Here are 9 crystals that contain rhenium. The columns show volumes per atom. These are calculated values. The method is PBE, and the program is VASP. The atomic mass values are not results of the calculations. They follow from the composition in the formula.

\begin{tabular}{lrrr}
\hline
crystal & structure & volume per atom (Å³) & mean atomic mass (u) \\
\hline
LiReS4 & I4/mmm & 18.48 & 53.57 \\
TlRe3 & I4/mmm & 16.39 & 190.75 \\
MgReP3 & C2/m & 16.09 & 60.69 \\
K3Re & Fm-3m & 36.77 & 75.88 \\
YRe3 & Pmm2 & 17.41 & 161.88 \\
Tl2Re & rutile & 26.58 & 198.32 \\
Re3I & Cu3Au type & 16.82 & 171.38 \\
Ti2Re2Pb & I4/mmm & 19.58 & 135.07 \\
Mg3Re & Cu3Au type & 17.78 & 64.78 \\
\hline
\end{tabular}

Sort the crystals by volume per atom. The mean atomic mass then shows no clear order. TlRe3 and MgReP3 have nearly the same volume per atom: 16.39 Å³ and 16.09 Å³. Their mean atomic mass differs clearly: 190.75 u and 60.69 u. Among these crystals, K3Re has the largest volume per atom. MgReP3 has the smallest one.

Measured volumes are usually a bit smaller than those from PBE. Measured densities are correspondingly a bit higher.